I ran PBEsol calculations in the unnamed code for 12 antimony-doped crystals, and the table below gives the distance to the site's neighbours and change in volume per atom that came out of them.

```
crystal      crystal structure                                                             defect  mean distance to neighbours (Å)  change in volume (%)
PbO2                      Pa-3                                         Sb-doped, cell of 24 atoms                             2.03                 -1.04
K2PtCl4                 P4/mmm                                         Sb-doped, cell of 28 atoms                             2.64                  1.69
MgZn6Te2Se5                R3m                                         Sb-doped, cell of 42 atoms                             2.97                  1.06
ZrO2                    P2_1/c                                         Sb-doped, cell of 48 atoms                             2.20                  0.64
SnO2                      Cmmm  Sb-doped, +1% biaxial strain in the (110) plane, cell of 24 atoms                             2.05                  0.53
NiO                       R-3m                                         Sb-doped, cell of 28 atoms                             2.26                  5.05
TiSi                      Pnma                                         Sb-doped, cell of 32 atoms                             2.76                  2.77
VMoN2                    P-6m2                                         Sb-doped, cell of 32 atoms                             2.34                  2.65
GaAs                  wurtzite                                         Sb-doped, cell of 36 atoms                             2.72                  2.74
TiO2                      Imma  Sb-doped, +3% biaxial strain in the (100) plane, cell of 30 atoms                             1.99                  1.46
MgHg3Te4                 I-42m                                         Sb-doped, cell of 32 atoms                             2.74                 -0.39
Mg4TeS3                     Pm                                         Sb-doped, cell of 32 atoms                             2.77                 -0.11
```

As far as this table goes, the distance to the site's neighbours shows no clear dependence on the change in volume per atom. The largest distance to the site's neighbours belongs to Sb-doped MgZn6Te2Se5 and the smallest distance to the site's neighbours belongs to Sb-doped TiO2, with values of 2.97 Å and 1.99 Å. The 5 crystals that contain oxygen have a mean distance to the site's neighbours of 2.11 Å, while the others average 2.71 Å.